## Crystals that contain cadmium: calculated density and maximum zone-centre phonon frequency without LO shift

We used the unnamed code with PBEsol to calculate the density and maximum zone-centre phonon frequency without LO shift of 15 crystals that contain cadmium, and the table summarizes what came out. The mean atomic mass is not a result of the calculations but follows directly from the formula.

```
crystal	structure	density (g/cm³)	mean atomic mass (u)	max. phonon at Γ, no LO shift (cm⁻¹)
Cd4Sn3Pb	I-42m	8.17	126.62	152.9
LaCd	CsCl type	7.24	125.66	103.0
ZnCd5Te6	P3m1	5.82	116.09	182.6
ZnCdHgSe3	P3m1	6.45	102.55	213.8
Cd4Ni	I4/mmm	7.93	101.67	201.2
ZnCdTeSe	Pmm2	5.71	96.09	184.1
MgCdHg3S5	Imm2	6.06	89.88	343.2
CdWN2	P6_3/mmc	11.97	81.07	656.2
MgCd2Se3	Cmc2_1	4.90	81.01	289.3
Cd4SeS3	Pm	5.08	78.10	291.3
CdAgN	P6_3/mmc	8.53	78.10	328.0
CdPbO3	R-3	8.75	73.52	525.4
Mg2CdHg3O6	C2/m	8.36	71.57	656.3
Ti2Cd	I4/mmm	6.54	69.38	274.1
Lu2CdSiO6	R-3	8.50	58.64	719.5
```

At one end of the range sits Lu2CdSiO6, whose maximum zone-centre phonon frequency without LO shift is 719.5 cm⁻¹, and at the other end sits LaCd, with 103.0 cm⁻¹. The mean atomic mass tends to run against the maximum zone-centre phonon frequency without LO shift, being lower for most crystals whose maximum zone-centre phonon frequency without LO shift is higher. CdWN2 and Ti2Cd go against this tendency: with a maximum zone-centre phonon frequency without LO shift of 656.2 cm⁻¹, CdWN2 exceeds Ti2Cd (274.1 cm⁻¹) in this respect, yet its mean atomic mass, 81.07 u, is higher than that of Ti2Cd, 69.38 u. For the 3 crystals that contain oxygen, the mean maximum zone-centre phonon frequency without LO shift comes to 633.7 cm⁻¹, and for the rest it comes to 268.3 cm⁻¹.